## Poisson's ratio, bulk modulus and volume per atom in crystals of space group R3m

Listed here are 18 crystals of space group R3m with their Poisson's ratio, bulk modulus and volume per atom, as calculated with MACE-MPA-0 in MACE 0.3.16.

```
crystal      Poisson's ratio  bulk modulus (GPa)  volume per atom (Å³)
MgAlInO4              0.3108              153.87                11.540
Zn2Hg2SeS3            0.3350               54.19                24.435
CsLiTaNbO6            0.3697               88.03                14.153
HfSnO3                0.3106              124.98                14.898
Zn5Cd2O7              0.3718              111.41                13.615
LaCeZn17              0.2558               80.22                16.629
Al3B2As3P2            0.3010               79.57                18.803
In4CdAs4Te            0.3353               48.31                31.025
Zn4CdHg3Se8           0.3392               46.10                27.085
Sc3AlInN5             0.2522              200.24                11.198
ScSbO3                0.3102               83.89                15.408
ZnAlGa3CdO8           0.3237              161.22                11.089
Ti7TaC4               0.3262              151.71                13.344
DyTlTeSe              0.2478               32.47                32.541
ZnHgTeSe              0.3232               41.14                30.249
GaB3SbP3              0.3314              109.09                15.175
Mg2Zn3O5              0.3394              125.40                12.333
Ge9Pb                 0.2923               62.94                24.987
```

The Poisson's ratio ranges from 0.2478 for DyTlTeSe to 0.3718 for Zn5Cd2O7. Sorting the crystals by Poisson's ratio brings no clear order into their volume per atom. With Poisson's ratios of 0.2522 and 0.2478, Sc3AlInN5 and DyTlTeSe are almost alike in this respect. Their volumes per atom, 11.198 Å³ and 32.541 Å³, are not.